Results of a calculation of effective hole mass, effective electron mass, mean nearest-neighbour distance and electron affinity for sheets that contain sulfur

Collected here are the effective hole mass, effective electron mass, mean nearest-neighbour distance and electron affinity of 12 sheets that contain sulfur. None of the values is taken from experiment, since each was obtained in a PBE+D3(BJ) calculation with the unnamed code.

```json
[
  {"crystal": "CaBiS2F", "form": "single layer", "hole mass (mₑ)": 0.092, "electron mass (mₑ)": 0.11, "mean nearest-neighbour distance (Å)": 2.505, "electron affinity (eV)": 4.1},
  {"crystal": "Sb4Se3S3", "form": "2 layers", "hole mass (mₑ)": 0.325, "electron mass (mₑ)": 0.14, "mean nearest-neighbour distance (Å)": 2.724, "electron affinity (eV)": 5.0},
  {"crystal": "ZnGa2S4", "form": "single layer", "hole mass (mₑ)": 0.592, "electron mass (mₑ)": 0.20, "mean nearest-neighbour distance (Å)": 2.284, "electron affinity (eV)": 4.0},
  {"crystal": "InS", "form": "5 layers", "hole mass (mₑ)": 0.801, "electron mass (mₑ)": 0.30, "mean nearest-neighbour distance (Å)": 2.559, "electron affinity (eV)": 4.3},
  {"crystal": "SnSeS", "form": "single layer", "hole mass (mₑ)": 0.401, "electron mass (mₑ)": 0.34, "mean nearest-neighbour distance (Å)": 2.635, "electron affinity (eV)": 5.3},
  {"crystal": "ZrHf2Te2S4", "form": "single layer", "hole mass (mₑ)": 0.221, "electron mass (mₑ)": 0.38, "mean nearest-neighbour distance (Å)": 2.617, "electron affinity (eV)": 5.1},
  {"crystal": "SnS2", "form": "2 layers", "hole mass (mₑ)": 0.451, "electron mass (mₑ)": 0.39, "mean nearest-neighbour distance (Å)": 2.584, "electron affinity (eV)": 5.3},
  {"crystal": "HfS2", "form": "single layer", "hole mass (mₑ)": 0.252, "electron mass (mₑ)": 0.42, "mean nearest-neighbour distance (Å)": 2.546, "electron affinity (eV)": 5.1},
  {"crystal": "MoS2", "form": "single layer", "hole mass (mₑ)": 0.577, "electron mass (mₑ)": 0.47, "mean nearest-neighbour distance (Å)": 2.403, "electron affinity (eV)": 4.1},
  {"crystal": "SiS2", "form": "single layer", "hole mass (mₑ)": 1.436, "electron mass (mₑ)": 0.49, "mean nearest-neighbour distance (Å)": 2.140, "electron affinity (eV)": 3.2},
  {"crystal": "PtSnSe2S2", "form": "single layer", "hole mass (mₑ)": 0.383, "electron mass (mₑ)": 0.52, "mean nearest-neighbour distance (Å)": 2.478, "electron affinity (eV)": 4.7},
  {"crystal": "WS2", "form": "3 layers", "hole mass (mₑ)": 0.686, "electron mass (mₑ)": 0.64, "mean nearest-neighbour distance (Å)": 2.409, "electron affinity (eV)": 4.0}
]
```

Crystals with a larger mean nearest-neighbour distance tend to have a larger electron affinity as well, although the trend is not strict. One pair that departs from this trend is Sb4Se3S3 and SnS2. Although the mean nearest-neighbour distance of Sb4Se3S3 is larger (2.724 Å compared with 2.584 Å), its electron affinity of 5.0 eV is smaller than the 5.3 eV found for SnS2. If only the 3 crystals that contain tin are considered, the average electron affinity is 5.1 eV, whereas the other crystals give an average of 4.3 eV.